Table entries give the density of states near the Fermi level and maximum atomic spin moment for 17 point defects in crystals that contain nickel. These values come from r2SCAN+rVV10 calculations carried out in the unnamed plane-wave code. Before these calculations, all structures were relaxed with PBEsol.

```
crystal      crystal structure                                                       defect  DOS within 0.4 eV of the Fermi level (states/eV per atom)  max. spin moment of an atom (μB)
Co3Ni4Cu3                 P3m1                                                       25% Pd                                                      0.782                              2.03
MnNi                    P4/mmm                                   Cu-doped, cell of 36 atoms                                                      0.619                              3.32
HfCoNiSi2                I-4m2                                   Cu-doped, cell of 25 atoms                                                      0.484                              0.84
MnAl2Ni                 P4/mmm                          Mn-on-Ni antisite, cell of 32 atoms                                                      0.521                              2.87
MnFeCoNi5               P4/mmm  Co-on-Ni antisite (next to 4 Mn and 8 Ni), cell of 32 atoms                                                      0.589                              3.44
NiCuO4                    Imma                                   Cr-doped, cell of 24 atoms                                                      0.258                              0.56
FeNi                    P4/mmm                                 Ni vacancy, cell of 31 atoms                                                      0.599                              2.94
Ni2Pt                     Immm                                 Pt vacancy, cell of 26 atoms                                                      0.959                              0.94
Fe2Ni3Pt3                 Pmm2            Pt-on-Fe antisite (site 2 of 2), cell of 32 atoms                                                      0.638                              3.35
ZnFe2Ni3                  Pmmm  Zn-on-Ni antisite (next to 8 Fe and 4 Ni), cell of 36 atoms                                                      0.588                              2.89
Fe4Ni7Pt5                 Cmm2                                                       20% Ir                                                      0.578                              3.36
FeNi3                   I4/mmm                                   Pt-doped, cell of 32 atoms                                                      0.745                              3.09
MnNiP                    P-62m                                    C-doped, cell of 27 atoms                                                      0.511                              2.71
FeNi2Ge                 P4/mmm                                                     12.5% Bi                                                      0.625                              2.75
Fe2Co3Ni3                P-4m2                                   Mo-doped, cell of 32 atoms                                                      0.661                              3.08
Mn3Ni2PtSb3               P3m1                             O interstitial, cell of 37 atoms                                                      0.298                              3.95
CoNiPd                    P3m1                                 Pd vacancy, cell of 26 atoms                                                      1.015                              2.12
```

The density of states near the Fermi level ranges from 0.258 states/eV per atom for Cr-doped NiCuO4 to 1.015 states/eV per atom for the Pd vacancy in CoNiPd. There is no discernible relation between the density of states near the Fermi level and the maximum atomic spin moment in these data.